Scandium vacancies: computed outward shift of the neighbours, defect formation energy and maximum shift of a host atom

The outward shift of the neighbours, defect formation energy and maximum shift of a host atom given below were computed for 9 scandium vacancies at the r2SCAN level, with VASP used for all runs.

| crystal | crystal structure | defect | mean outward shift of neighbours (Å) | defect formation energy (eV) | max. shift of a host atom (Å) |
|---|---|---|---|---|---|
| Sc2CdO4 | spinel | Sc vacancy, cell of 27 atoms | 0.247 | 14.177 | 0.28 |
| MgScGaO4 | R3m | Sc vacancy, cell of 27 atoms | 0.246 | 14.257 | 0.37 |
| ScAl2BiO6 | R3 | Sc vacancy, cell of 39 atoms | 0.235 | 11.355 | 0.30 |
| Sc3InN4 | Pm-3m | Sc vacancy, cell of 31 atoms | 0.137 | 9.627 | 0.14 |
| Sc5InN6 | P-3m1 | Sc vacancy (site 3 of 3), cell of 47 atoms | 0.125 | 10.282 | 0.13 |
| Sc5Al3N8 | C2/m | Sc vacancy (site 2 of 3), cell of 31 atoms | 0.122 | 9.168 | 0.15 |
| ScGaN2 | R-3m | Sc vacancy, cell of 27 atoms | 0.103 | 9.069 | 0.11 |
| MgSc7 | P-6m2 | Sc vacancy (site 2 of 3), cell of 23 atoms | 0.014 | 1.769 | 0.10 |
| Sc5Si3 | P6_3/mcm | Sc vacancy (15-fold site), cell of 31 atoms | 0.012 | 2.207 | 0.16 |

- The smallest maximum shift of a host atom is obtained for the Sc vacancy in MgSc7 (0.10 Å) and the largest maximum shift of a host atom for the Sc vacancy in MgScGaO4 (0.37 Å).
- A higher defect formation energy mostly goes together with a larger maximum shift of a host atom in this table.
- A counterexample is given by the Sc vacancy in Sc5InN6 and the Sc vacancy in Sc5Si3. Although the Sc vacancy in Sc5InN6 has the higher defect formation energy (10.282 eV against 2.207 eV), a smaller maximum shift of a host atom is obtained for it (0.13 Å against 0.16 Å).
- The mean maximum shift of a host atom is 0.32 Å for the 3 crystals that contain oxygen and 0.13 Å for all others in the table.

All defects are taken as neutral, with energies given relative to the pure elements as the source and sink of atoms.